## Computed lattice parameter a, refractive index and static permittivity for a set of crystals with the rock-salt structure

This table gives calculated lattice parameter a, refractive index and static permittivity for 10 crystals with the rock-salt structure. The method is PBE, and the program is Quantum ESPRESSO.

| crystal | a (Å) | long-wavelength refractive index | static relative permittivity |
|---|---|---|---|
| MgO | 4.2559 | 1.8 | 10.9 |
| SrO | 5.1868 | 1.9 | 20.6 |
| AgBr | 5.8439 | 2.4 | 16.8 |
| TlCl | 6.5180 | 2.0 | 23.7 |
| BaSe | 6.6658 | 2.3 | 14.1 |
| RbCl | 6.6892 | 1.5 | 5.7 |
| RbBr | 7.0156 | 1.6 | 5.7 |
| CsCl | 7.0687 | 1.5 | 6.5 |
| CsBr | 7.3867 | 1.6 | 6.2 |
| RbI | 7.4870 | 1.6 | 5.7 |

As a rule, though not without exceptions, a higher static permittivity goes with a smaller lattice parameter a in this table. TlCl and MgO go against the tendency. With 23.7 against 10.9, the static permittivity of TlCl is higher, while its lattice parameter a, 6.5180 Å, is larger than that of MgO, 4.2559 Å. The trend also fails for CsCl relative to RbCl. Although its static permittivity is higher (6.5 versus 5.7), CsCl has a lattice parameter a of 7.0687 Å, which is larger than the 6.6892 Å of RbCl. The series RbCl 6.6892 Å, RbBr 7.0156 Å, RbI 7.4870 Å replaces one element by the next one down its group. The lattice parameter a increases at every step. Of all entries, RbI shows the largest lattice parameter a and MgO the smallest lattice parameter a. A mean lattice parameter a of 7.0639 Å holds for the 3 crystals that contain rubidium, against 6.1323 Å for the rest.